This entry collects band gap, mean nearest-neighbour distance and density of states near the Fermi level of 7 crystals of space group Cmcm that contain silver. We calculated everything with PBE, using VASP. The mean atomic mass is not a calculated result. It follows directly from the formula.

```
crystal  band gap (eV)  mean atomic mass (u)  mean nearest-neighbour distance (Å)  DOS within 0.2 eV of the Fermi level (states/eV per atom)
AgAu2              0.0                   167                               2.9227                                                        0.3
SrAg2Hg            0.0                   126                               2.9878                                                        0.4
Ag                 0.0                   108                               2.8327                                                        0.2
MgAg2              0.0                    80                               2.8620                                                        0.3
CaAg               0.0                    74                               3.0395                                                        0.6
BaAgO2             0.0                    69                               2.2237                                                        0.2
AgPdSi2            0.0                    68                               2.5333                                                        0.4
```

There is a general tendency for a higher density of states near the Fermi level to come with a larger mean nearest-neighbour distance. Compare AgPdSi2 with AgAu2: density of states near the Fermi level is 0.4 states/eV per atom and 0.3 states/eV per atom, mean nearest-neighbour distance is 2.5333 Å and 2.9227 Å. So AgPdSi2 has the higher density of states near the Fermi level but the smaller mean nearest-neighbour distance. CaAg comes out with the largest mean nearest-neighbour distance, 3.0395 Å. The smallest mean nearest-neighbour distance belongs to BaAgO2, at 2.2237 Å.